Using the unnamed code at the PBEsol level, we calculated the volume per atom and density of 11 crystals that contain hafnium. The table summarizes the results. The column of mean atomic mass is derived from the formula alone.

| crystal | structure | mean atomic mass (u) | volume per atom (Å³) | density (g/cm³) |
|---|---|---|---|---|
| Hf3Ta5N8 | Amm2 | 97.02 | 10.76 | 14.972 |
| ZrHfTa4Nb6N12 | Cm | 71.63 | 10.61 | 11.211 |
| Hf2V4C5 | R-3m | 56.44 | 11.20 | 8.364 |
| HfTa2CN2 | P3m1 | 96.74 | 10.97 | 14.643 |
| ZrHfSi2O8 | C2/m | 37.82 | 13.13 | 4.784 |
| BaSrHfTiO6 | Pmmm | 54.73 | 13.12 | 6.928 |
| ZrHf3N4 | Pmmm | 85.34 | 11.50 | 12.318 |
| Ca2ZrHfS6 | Pmc2_1 | 54.22 | 20.85 | 4.319 |
| Hf2InC | R-3m | 120.95 | 17.19 | 11.681 |
| ZrHfTi2N2 | Amm2 | 65.58 | 13.70 | 7.950 |
| HfTi2RuN4 | P4mm | 53.92 | 10.00 | 8.956 |

The highest density belongs to Hf3Ta5N8 (14.972 g/cm³), the lowest to Ca2ZrHfS6 (4.319 g/cm³). Crystals with a higher density tend to have a higher mean atomic mass as well. The trend does not hold for HfTa2CN2 and Hf2InC. Although the density of HfTa2CN2 is higher (14.643 g/cm³ versus 11.681 g/cm³), its mean atomic mass, 96.74 u, is lower than that of Hf2InC, 120.95 u. The lower density of Hf2InC relative to HfTa2CN2 arises from its larger volume per atom, 17.19 Å³ compared with 10.97 Å³. This outweighs its higher mean atomic mass. For the 3 crystals that contain tantalum, the density averages 13.609 g/cm³, compared with 8.162 g/cm³ for the rest.